Crystals of four elements: band gap and mean nearest-neighbour distance

Calculations with LC-ωPBE in the unnamed plane-wave code gave band gap and mean nearest-neighbour distance for 6 crystals of four elements, as tabulated below. Unlike the other columns, mean atomic mass follows from the formula alone.

```
crystal	structure	mean atomic mass (u)	band gap (eV)	mean nearest-neighbour distance (Å)
Sr2ZrPdO6	Fm-3m	46.9	8.8	2.1329
Ba2ZrPdO6	Fm-3m	56.8	8.4	2.1709
ZnAg2SnS4	I-4	66.0	6.8	2.3836
Ba2LaNbO6	C2/m	60.2	10.1	2.1692
BaCaLi2Bi2	P-3m1	101.5	4.5	3.0327
BaSrLi2Bi2	P-3m1	109.5	4.9	3.0690
```

At the top of the band gap range is Ba2LaNbO6 with 10.1 eV. At the bottom is BaCaLi2Bi2 with 4.5 eV. Band gap and mean nearest-neighbour distance tend to move in opposite directions: where band gap is larger, mean nearest-neighbour distance is usually smaller. Ba2LaNbO6 and Sr2ZrPdO6 run against this tendency. Ba2LaNbO6 has the larger band gap, 10.1 eV against 8.8 eV, yet its mean nearest-neighbour distance is larger: 2.1692 Å against 2.1329 Å. The 3 crystals that contain oxygen have a mean band gap of 9.1 eV. The others average 5.4 eV.